The table gives the mean nearest-neighbour distance and formation energy calculated for 10 crystals of space group Cm that contain lead. The calculations were performed with GPAW 26.7.0 at the PBEsol level. The mean atomic mass in the table is not a result of the calculations but follows directly from the chemical formula.

| crystal | mean atomic mass (u) | mean nearest-neighbour distance (Å) | formation energy (eV/atom) |
|---|---|---|---|
| Ge2SnPb | 117.8 | 2.668 | 0.17 |
| Ge7Sn3Pb2 | 106.6 | 2.564 | 0.16 |
| Ge3Pb | 106.3 | 2.536 | 0.16 |
| Sn4Pb2TeSe2S3 | 105.9 | 2.859 | -0.44 |
| Sn2Pb2SeS3 | 103.4 | 2.901 | -0.50 |
| Si4Ge4SnPb3 | 95.3 | 2.487 | 0.22 |
| Si3Ge6Sn2Pb | 80.4 | 2.487 | 0.11 |
| GePbN2O | 64.8 | 1.903 | 0.01 |
| CoNiPbS4 | 64.7 | 2.242 | -0.28 |
| Si7Pb | 50.5 | 2.385 | 0.18 |

On the whole, crystals with a larger mean nearest-neighbour distance are found to have a higher mean atomic mass. A deviation is observed for Sn2Pb2SeS3 compared with Ge7Sn3Pb2. Its mean nearest-neighbour distance is larger (2.901 Å against 2.564 Å), but its mean atomic mass (103.4 u) is lower than that of Ge7Sn3Pb2 (106.6 u). The smallest mean nearest-neighbour distance is obtained for GePbN2O, with 1.903 Å, and the largest for Sn2Pb2SeS3, with 2.901 Å.